I ran PBEsol calculations in the unnamed code for 7 crystals of space group P-4m2 that contain selenium. The table gives the resulting elastic constant C12, Young's modulus, Debye temperature and elastic constant C11 for each of them.

| crystal | C12 (GPa) | Young's modulus (GPa) | elastic Debye temperature (K) | C11 (GPa) |
|---|---|---|---|---|
| InAgSe2 | 36 | 39.2 | 174.9 | 77.9 |
| Ba2CdSe2F2 | 25 | 63.8 | 239.2 | 93.5 |
| Zn2TeSe | 27 | 67.7 | 245.2 | 98.3 |
| Sr2CdSe2F2 | 24 | 71.7 | 273.6 | 106.0 |
| Ca2CdSe2F2 | 26 | 75.6 | 307.0 | 116.9 |
| Al3CuAs2Se2 | 34 | 87.1 | 332.6 | 128.4 |
| Zn6SeS5 | 36 | 87.9 | 339.2 | 130.5 |

Of all entries, Zn6SeS5 has the highest elastic constant C11, at 130.5 GPa, and InAgSe2 the lowest, at 77.9 GPa. Sorted by elastic constant C11, the crystals stand in exactly the same order as sorted by Debye temperature, without exception. Along Ca2CdSe2F2 116.9 GPa, Sr2CdSe2F2 106.0 GPa, Ba2CdSe2F2 93.5 GPa only one element is replaced, each time by the next one down the same group, and the elastic constant C11 goes down every time.